# Work function, density of states near the Fermi level, surface energy and mean nearest-neighbour distance for a set of films that contain tungsten

For 8 films that contain tungsten, the work function, density of states near the Fermi level, surface energy and mean nearest-neighbour distance were calculated with r2SCAN, using the unnamed code, and are given in the following table.

```
crystal          crystal structure    film  work function (eV)  DOS within 0.2 eV of the Fermi level (states/eV per atom)  surface energy (J/m²)  mean nearest-neighbour distance (Å)
WGe2(101)                   I4/mmm  15.3 Å                 4.9                                                        0.4                   1.51                               2.6503
WGe(001)                     P2_13   5.0 Å                 4.6                                                        0.4                   1.58                               2.5386
W2MoSi4Ge2(100)               Fmm2   9.2 Å                 4.4                                                        0.5                   2.15                               2.5375
Nb2W(001)                   I4/mmm   9.7 Å                 3.9                                                        1.2                   2.65                               2.7447
Ta8W(100)                   I4/mmm   9.8 Å                 3.8                                                        0.9                   2.72                               2.7480
W2MoSi6(001)                  C2/m  13.4 Å                 4.0                                                        0.3                   2.94                               2.5377
Ta4W(100)                     I4/m  10.9 Å                 4.0                                                        1.0                   3.12                               2.7335
TiW7(010)                     Cmmm  11.2 Å                 4.8                                                        0.8                   3.36                               2.6966
```

Crystals with a higher density of states near the Fermi level tend to have a larger mean nearest-neighbour distance as well. A counterexample is provided by W2MoSi4Ge2(100) and WGe2(101). The density of states near the Fermi level is 0.5 states/eV per atom for W2MoSi4Ge2(100) and 0.4 states/eV per atom for WGe2(101), so that of W2MoSi4Ge2(100) is higher. The mean nearest-neighbour distance is 2.5375 Å for W2MoSi4Ge2(100) and 2.6503 Å for WGe2(101), so that of W2MoSi4Ge2(100) is smaller. The mean density of states near the Fermi level is 0.4 states/eV per atom over the 3 crystals that contain germanium and 0.8 states/eV per atom over the remaining ones.